Here are 9 crystals that contain iron. For each one we give the formation energy, minimum optical phonon frequency and shear modulus, calculated with SevenNet-0 in SevenNet.

| crystal | structure | formation energy (eV/atom) | min. optical phonon at Γ (cm⁻¹) | shear modulus (GPa) |
|---|---|---|---|---|
| FeCoPt | Imm2 | −0.137 | 115.35 | 46.6 |
| CrFeCoGe | F-43m | −0.150 | 42.86 | 10.6 |
| Fe5Ni3 | Cmmm | −0.033 | 62.54 | 45.9 |
| FeCoNi2Si8 | Cm | −0.427 | 66.48 | 18.2 |
| FeCoNi2 | Pmmm | −0.012 | 107.30 | 51.0 |
| FeCo4 | I4/mmm | 0.018 | 107.18 | 85.1 |
| La2FeMoSi2 | P-4m2 | −0.582 | 75.16 | 24.4 |
| Fe2Co3Cu3 | P-4m2 | 0.105 | 97.95 | 45.1 |
| FeCo4 | C2/m | −0.016 | 133.04 | 60.5 |

The formation energy spans a range from −0.582 eV/atom for La2FeMoSi2 to 0.105 eV/atom for Fe2Co3Cu3. In most cases a higher formation energy goes with a higher shear modulus. Fe2Co3Cu3 and FeCo4 (C2/m) break the pattern. Fe2Co3Cu3 has the higher formation energy, at 0.105 eV/atom against −0.016 eV/atom. Its shear modulus, 45.1 GPa, is lower than the 60.5 GPa of FeCo4 (C2/m).